# Formation energy, density and volume per atom of crystals of space group Imm2

The rows hold 10 crystals of space group Imm2. Their formation energy, density and volume per atom are calculated values, obtained with MACE-MPA-0 in MACE. The mean atomic masses need no calculation. The formulas fix them.

```
crystal       formation energy (eV/atom)  mean atomic mass (u)  density (g/cm³)  volume per atom (Å³)
Hf2SiC                             -0.25                    99           11.555                 14.27
In7Sb4P3                           -0.14                    99            5.172                 31.73
Sn2Pb4Bi2O13                       -1.37                    81            8.483                 15.77
Si4Ge5Sn                            0.05                    59            4.296                 22.97
Hf2Ti2CrN5                         -1.51                    57            9.256                 10.31
ZrNb2Ru2N5                         -0.56                    55            8.384                 10.88
Nb2CN                              -0.59                    53            7.752                 11.34
HfTi3NbN5                          -1.62                    49            7.791                 10.34
SrCaCu3O5                          -1.59                    40            5.436                 12.17
InB2P3                             -0.04                    38            4.150                 15.30
```

Crystals with a higher formation energy tend to have a larger volume per atom. Hf2SiC and Sn2Pb4Bi2O13 go against this. Hf2SiC has the higher formation energy (-0.25 eV/atom against -1.37 eV/atom) but the smaller volume per atom (14.27 Å³ against 15.77 Å³). The formation energy ranges from -1.62 eV/atom for HfTi3NbN5 to 0.05 eV/atom for Si4Ge5Sn.